For 8 crystals of three elements, the table gives elastic constant C12, Debye temperature and c-axis thermal expansion coefficient at 300 K as calculated with PET-OMAD-S in UPET.

```
crystal,structure,C12 (GPa),elastic Debye temperature (K),c-axis thermal expansion coefficient at 300 K (×10⁻⁶/K)
GaAlN2,P3m1,131,706.5,5
NbWSi4,P4/mmm,126,572.0,8
WSiGe,I4mm,119,503.4,8
GaInN2,R-3m,162,498.7,6
GaInO2,R-3m,86,467.9,9
LaScO3,P-6m2,112,380.6,9
TaNbMo2,P4/mmm,153,285.1,7
SrCd2As2,P-3m1,35,244.1,19
```

On the whole, the crystals with a higher elastic constant C12 are those with a smaller c-axis thermal expansion coefficient at 300 K, with some exceptions. Compare GaInN2 with GaAlN2: GaInN2 has the higher elastic constant C12, 162 GPa against 131 GPa, and still its c-axis thermal expansion coefficient at 300 K (6 ×10⁻⁶/K) is larger than that of GaAlN2 (5 ×10⁻⁶/K).